The table below covers 11 films with (100) faces. For each one it gives the mean nearest-neighbour distance, electron affinity, surface energy and band gap as I computed them with PBE in the unnamed code.

| crystal | crystal structure | film | mean nearest-neighbour distance (Å) | electron affinity (eV) | surface energy (J/m²) | band gap (eV) |
|---|---|---|---|---|---|---|
| Na4MgTe2Cl2(100) | I4/mmm | 8.8 Å | 2.79 | 3.09 | 0.155 | 1.221 |
| Rb2SnO2(100) | P2_12_12_1 | 5.9 Å | 2.36 | 0.98 | 0.072 | 1.901 |
| CdSn2O3(100) | C2/m | 13.7 Å | 2.16 | 2.93 | 0.461 | 1.277 |
| AuPS4(100) | I-4 | 13.1 Å | 2.12 | 5.23 | -0.268 | 0.566 |
| Na3BiO4(100) | I-42m | 10.5 Å | 2.11 | 5.03 | 0.669 | 0.833 |
| HfO2(100) | P4_2/nmc | 14.4 Å | 2.04 | 1.97 | 0.903 | 3.869 |
| LiLaTiO4(100) | P4/nmm | 9.4 Å | 2.02 | 2.67 | 0.806 | 2.285 |
| SrTiO3(100) | I4/mcm | 8.3 Å | 2.01 | 3.65 | 0.934 | 2.409 |
| ZrTi3O8(100) | Cmmm | 9.9 Å | 1.91 | 5.77 | 0.744 | 1.555 |
| TiWO5(100) | Pmn2_1 | 5.7 Å | 1.78 | 5.17 | 0.565 | 1.916 |
| ZnSiO3(100) | C2/m | 5.0 Å | 1.77 | 4.46 | 1.101 | 2.053 |

I get the largest band gap for HfO2(100), 3.869 eV, and the smallest band gap for AuPS4(100), 0.566 eV. As a rough trend, the entries with a larger band gap also have a higher surface energy.

I'd point to Rb2SnO2(100) and Na3BiO4(100) as one exception. The band gap is 1.901 eV for Rb2SnO2(100) and 0.833 eV for Na3BiO4(100), while the surface energy is 0.072 J/m² for Rb2SnO2(100) and 0.669 J/m² for Na3BiO4(100), so the surface energy of Rb2SnO2(100) is lower despite its larger band gap. A further case is HfO2(100) against ZnSiO3(100). Although HfO2(100) has the larger band gap (3.869 eV vs. 2.053 eV), the surface energy of HfO2(100) is lower than that of ZnSiO3(100), 0.903 J/m² vs. 1.101 J/m².